This table gives calculated minimum direct gaps of 8 crystals of space group P3m1. The calculations were done with HSEsol in VASP 6.6.1. Structure relaxation had been done beforehand with r2SCAN. The mean atomic masses were not computed but derived from the formulas.

```
crystal     minimum direct gap (eV)  mean atomic mass (u)
HgCdTe2                       0.418                   142
Si3Ge5                        0.965                    56
Al2GaB3N6                     5.154                    20
Al2GaB3As6                    0.879                    50
TiSiC2                        2.190                    25
LaYO3                         5.274                    55
AlIn2As3                      0.869                    80
Al2GaB3P6                     1.578                    28
```

- Most crystals with a larger minimum direct gap have a lower mean atomic mass, with some exceptions.
- LaYO3 and TiSiC2 go against this. LaYO3 has the larger minimum direct gap (5.274 eV against 2.190 eV), yet its mean atomic mass, 55 u, is higher than that of TiSiC2, 25 u.
- At 5.274 eV, the minimum direct gap of LaYO3 is the largest in the table. At 0.418 eV, that of HgCdTe2 is the smallest.